The numbers below are calculated, not measured. They give volume per atom and band gap on the k-point mesh for 9 crystals of space group Cc that contain oxygen, from PBE+U runs in VASP. A gap below 0.1 eV counts as zero.

```
crystal     volume per atom (Å³)  gap on the k-point mesh (eV)
LuFeO3                     12.20                          1.75
Ba3SrCo2O6                 17.19                          2.29
BaSrV3O9                   14.35                          1.75
Mn3SnPbO9                  13.71                          0.00
Ba2CrOF6                   15.68                          0.62
CsVS2O6                    17.63                          1.83
Li4NiSi2O7                 10.33                          3.73
Ba2VFeO5                   15.15                          1.62
TmV3CdO8                   12.64                          1.32
```

I looked for a relation between band gap on the k-point mesh and volume per atom. In this table there isn't a clear one. The largest band gap on the k-point mesh in the table belongs to Li4NiSi2O7 (3.73 eV). The smallest belongs to Mn3SnPbO9 (0.00 eV).